# A table of maximum zone-centre phonon frequency without LO shift and density for crystals of two elements

Below you will find 18 crystals of two elements, together with their maximum zone-centre phonon frequency without LO shift and density. These numbers were calculated using MACE and MACE-MPA-0+D3(BJ). The mean atomic mass is fixed by the formula alone, so it does not depend on the calculations.

```json
[
  {"crystal": "BeCl2", "structure": "Ibam", "mean atomic mass (u)": 27, "max. phonon at Γ, no LO shift (cm⁻¹)": 665.93, "density (g/cm³)": 1.958},
  {"crystal": "SiO2", "structure": "I-42d", "mean atomic mass (u)": 20, "max. phonon at Γ, no LO shift (cm⁻¹)": 1071.72, "density (g/cm³)": 2.241},
  {"crystal": "TiS5", "structure": "Cmcm", "mean atomic mass (u)": 35, "max. phonon at Γ, no LO shift (cm⁻¹)": 525.57, "density (g/cm³)": 2.810},
  {"crystal": "MgSe", "structure": "zinc blende", "mean atomic mass (u)": 52, "max. phonon at Γ, no LO shift (cm⁻¹)": 265.43, "density (g/cm³)": 3.286},
  {"crystal": "MgSe", "structure": "P6_3mc", "mean atomic mass (u)": 52, "max. phonon at Γ, no LO shift (cm⁻¹)": 330.08, "density (g/cm³)": 3.286},
  {"crystal": "AsS2", "structure": "C2/m", "mean atomic mass (u)": 46, "max. phonon at Γ, no LO shift (cm⁻¹)": 448.63, "density (g/cm³)": 3.450},
  {"crystal": "ZrS3", "structure": "P2_1/m", "mean atomic mass (u)": 47, "max. phonon at Γ, no LO shift (cm⁻¹)": 490.47, "density (g/cm³)": 3.751},
  {"crystal": "TiO2", "structure": "I4_1/amd", "mean atomic mass (u)": 27, "max. phonon at Γ, no LO shift (cm⁻¹)": 565.73, "density (g/cm³)": 3.816},
  {"crystal": "GaS", "structure": "P6_3/mmc", "mean atomic mass (u)": 51, "max. phonon at Γ, no LO shift (cm⁻¹)": 356.35, "density (g/cm³)": 3.826},
  {"crystal": "MoS2", "structure": "P6_3/mmc", "mean atomic mass (u)": 53, "max. phonon at Γ, no LO shift (cm⁻¹)": 489.54, "density (g/cm³)": 4.990},
  {"crystal": "YN", "structure": "rock salt", "mean atomic mass (u)": 51, "max. phonon at Γ, no LO shift (cm⁻¹)": 220.27, "density (g/cm³)": 5.888},
  {"crystal": "HfS2", "structure": "CdI2 type", "mean atomic mass (u)": 81, "max. phonon at Γ, no LO shift (cm⁻¹)": 333.65, "density (g/cm³)": 6.220},
  {"crystal": "ZnSb", "structure": "Pbca", "mean atomic mass (u)": 94, "max. phonon at Γ, no LO shift (cm⁻¹)": 200.13, "density (g/cm³)": 6.395},
  {"crystal": "SnO2", "structure": "rutile", "mean atomic mass (u)": 50, "max. phonon at Γ, no LO shift (cm⁻¹)": 726.57, "density (g/cm³)": 6.766},
  {"crystal": "MoSe2", "structure": "P6_3/mmc", "mean atomic mass (u)": 85, "max. phonon at Γ, no LO shift (cm⁻¹)": 336.57, "density (g/cm³)": 6.899},
  {"crystal": "HgS", "structure": "zinc blende", "mean atomic mass (u)": 116, "max. phonon at Γ, no LO shift (cm⁻¹)": 169.16, "density (g/cm³)": 7.404},
  {"crystal": "WS2", "structure": "P6_3/mmc", "mean atomic mass (u)": 83, "max. phonon at Γ, no LO shift (cm⁻¹)": 440.42, "density (g/cm³)": 7.654},
  {"crystal": "HfO2", "structure": "I4_1/amd", "mean atomic mass (u)": 70, "max. phonon at Γ, no LO shift (cm⁻¹)": 581.02, "density (g/cm³)": 8.291}
]
```

There is a tendency here: the higher the mean atomic mass, the lower the maximum zone-centre phonon frequency without LO shift. It does not hold for every pair. Compared with YN, WS2 has the higher mean atomic mass (83 u against 51 u), yet its maximum zone-centre phonon frequency without LO shift of 440.42 cm⁻¹ is higher than the 220.27 cm⁻¹ of YN. Of the crystals in the table, SiO2 has the highest maximum zone-centre phonon frequency without LO shift, at 1071.72 cm⁻¹, and HgS has the lowest, at 169.16 cm⁻¹.